Here I collect 18 crystals that contain lead together with their formation energy and minimum direct gap. All values come from my own PBEsol calculations in the unnamed code. These calculations do not tell me whether all of these crystals can be made, and some of them exist only on paper.

| crystal | formation energy (eV/atom) | minimum direct gap (eV) |
|---|---|---|
| Ba2Zr3PbO9 (P4/mmm) | −3.08 | 3.36 |
| CaTi2PbO6 (Pmm2) | −2.80 | 2.71 |
| ZrTiPb2O6 (P4/mcc) | −2.43 | 2.07 |
| ScTaPb2O6 (I4/m) | −2.43 | 2.35 |
| ScNbPb2O6 (Fm-3m) | −2.34 | 2.52 |
| SiPbB2O6 (R-3) | −2.30 | 4.68 |
| Sr4SnPbO8 (C2/m) | −2.28 | 2.19 |
| Ba2Sn3PbO9 (P4/mmm) | −2.01 | 1.66 |
| ZrPbBi2O6 (Pmm2) | −1.68 | 1.07 |
| WPbO5 (Amm2) | −1.50 | 1.31 |
| SrZr2PbS6 (Pmm2) | −1.40 | 0.67 |
| Cs2Pb2O3 (R-3m) | −1.25 | 1.21 |
| CsPbI3 (cubic perovskite) | −1.16 | 1.21 |
| Cs2GePbI6 (Fm-3m) | −1.10 | 0.75 |
| Tl2Pb3O5F2 (I4/mmm) | −1.06 | 1.41 |
| Pb6Te2Se3S (P3m1) | −0.48 | 0.33 |
| Zn2PbTe2Se (Cm) | −0.33 | 0.85 |
| ZnGePbSe4 (I-4) | −0.31 | 1.06 |

If we sort the table by minimum direct gap, Pb6Te2Se3S comes at one end with 0.33 eV and SiPbB2O6 at the other with 4.68 eV. If I compare two crystals from the table, the one with the higher formation energy more often than not has the smaller minimum direct gap. I would point to Tl2Pb3O5F2 and ZrPbBi2O6 as a case that goes against this. Although Tl2Pb3O5F2 has the higher formation energy (−1.06 eV/atom, compared with −1.68 eV/atom), its minimum direct gap (1.41 eV) is larger than that of ZrPbBi2O6 (1.07 eV). ZnGePbSe4 and SrZr2PbS6 break the tendency too. I get a higher formation energy for ZnGePbSe4 (−0.31 eV/atom, compared with −1.40 eV/atom for SrZr2PbS6), but the minimum direct gap of ZnGePbSe4 is larger, at 1.06 eV compared with 0.67 eV.